Computed substitution energy and change in volume per atom for phosphorus-doped crystals

For 8 phosphorus-doped crystals, the table gives the substitution energy and change in volume per atom, all calculated in UPET at the PET-MAD-S 1.6 level.

```
crystal    crystal structure                     defect  substitution energy (eV)  change in volume (%)
Cd3SeS2                   Cm  P-doped, cell of 36 atoms                       2.0                 -0.37
Si8Ge3Sn                P3m1  P-doped, cell of 36 atoms                       0.2                 -0.13
HfC                rock salt  P-doped, cell of 32 atoms                       0.2                  2.57
InSb             zinc blende  P-doped, cell of 32 atoms                       0.0                 -1.91
Al2Ga3As5                R3m  P-doped, cell of 40 atoms                      -0.1                 -0.56
Si2Ge3Sn                P3m1  P-doped, cell of 24 atoms                      -0.2                 -0.72
Si2Sn                  P-3m1  P-doped, cell of 24 atoms                      -0.2                 -0.30
MoSiC2                  P3m1  P-doped, cell of 48 atoms                      -0.3                  1.83
```

Knowing the substitution energy of a crystal here doesn't tell you much about its change in volume per atom. The 4 crystals that contain silicon have a mean substitution energy of -0.1 eV, the others one of 0.5 eV. The substitution energy ranges from -0.3 eV for P-doped MoSiC2 up to 2.0 eV for P-doped Cd3SeS2. Defects are treated as neutral here, and the energies are for atoms exchanged with the pure elements.